For 16 crystals of two elements, transverse speed of sound, Poisson's ratio, elastic constant C12 and longitudinal speed of sound were calculated with PBE+D3(BJ) in CP2K, and the table gives the results.

```
crystal	transverse speed of sound (km/s)	Poisson's ratio	C12 (GPa)	longitudinal speed of sound (km/s)
In2Te5 (I4/m)	1.65	0.2062	6.86	2.7
Tl2Te5 (I4/m)	1.40	0.2293	8.70	2.4
SnAs (rock salt)	2.41	0.2647	23.15	4.3
Ge3Pb (P3m1)	2.01	0.2394	24.24	3.4
InBi (zinc blende)	1.42	0.3221	28.52	2.8
InAs (rock salt)	2.04	0.3203	28.66	4.0
LiPb (CsCl type)	1.29	0.3347	29.50	2.6
SnP (rock salt)	2.77	0.2645	29.69	4.9
AgBr (zinc blende)	0.59	0.4721	31.50	2.6
InSn (NiAs type)	1.09	0.4133	40.46	2.8
InAs (zinc blende)	2.13	0.3014	43.42	4.0
CdSe (wurtzite)	1.56	0.3780	43.89	3.5
AlP (wurtzite)	4.46	0.2709	59.99	7.9
AgS (zinc blende)	0.62	0.4853	67.08	3.7
Sn3N4 (P6_3/m)	2.23	0.3761	110.12	5.0
ZnO (wurtzite)	2.67	0.3659	114.72	5.8
```

As a rule, though not in every case, the crystals with a higher elastic constant C12 also have a higher Poisson's ratio. The tendency fails for AlP and LiPb: elastic constant C12 59.99 GPa against 29.50 GPa, Poisson's ratio 0.2709 against 0.3347. The crystal with the higher elastic constant C12, AlP, has the lower Poisson's ratio. ZnO has the highest elastic constant C12 in the table, 114.72 GPa. The lowest belongs to In2Te5, with 6.86 GPa.